### Calculated lattice parameter a and density of crystals of space group Fd-3m

For 7 crystals of space group Fd-3m, the lattice parameter a and density were calculated with EAM in LAMMPS, and the results are collected in the table.

\begin{tabular}{lrr}
\hline
crystal & a (Å) & density (g/cm³) \\
\hline
FeNi & 6.963 & 9.013 \\
NiPd & 7.504 & 10.381 \\
FeCo & 7.123 & 8.439 \\
TaW & 6.449 & 18.072 \\
MgAl & 8.510 & 2.211 \\
Pd & 7.198 & 11.374 \\
AlCu & 7.727 & 5.213 \\
\hline
\end{tabular}

Of the crystals in the table, MgAl has the largest lattice parameter a at 8.510 Å, and TaW has the smallest, at 6.449 Å. There is a tendency for the density to be lower where the lattice parameter a is larger. One counterexample is NiPd, whose lattice parameter a of 7.504 Å is larger than that of FeCo (7.123 Å), although its density, 10.381 g/cm³, is higher than the 8.439 g/cm³ of FeCo.